Crystals with the Heusler structure that contain tungsten compared by lattice parameter a and Poisson's ratio

Listed below are 8 crystals with the Heusler structure that contain tungsten with their lattice parameter a and Poisson's ratio, each worked out in UPET with PET-MAD-S 1.6.

```
crystal,a (Å),Poisson's ratio
AlRu2W,6.104,0.34
RuWGe2,6.122,0.34
IrWGe2,6.149,0.38
AgRu2W,6.171,0.36
PtWGe2,6.220,0.35
NbWMo2,6.386,0.28
TaWMo2,6.387,0.29
TaNb2W,6.543,0.37
```

Looking down the lattice parameter a column, the largest value belongs to TaNb2W (6.543 Å) and the smallest to AlRu2W (6.104 Å). For these crystals, the lattice parameter a and the Poisson's ratio appear to vary independently of each other. The mean lattice parameter a is 6.132 Å among the 3 crystals that contain ruthenium, compared with 6.337 Å among the rest.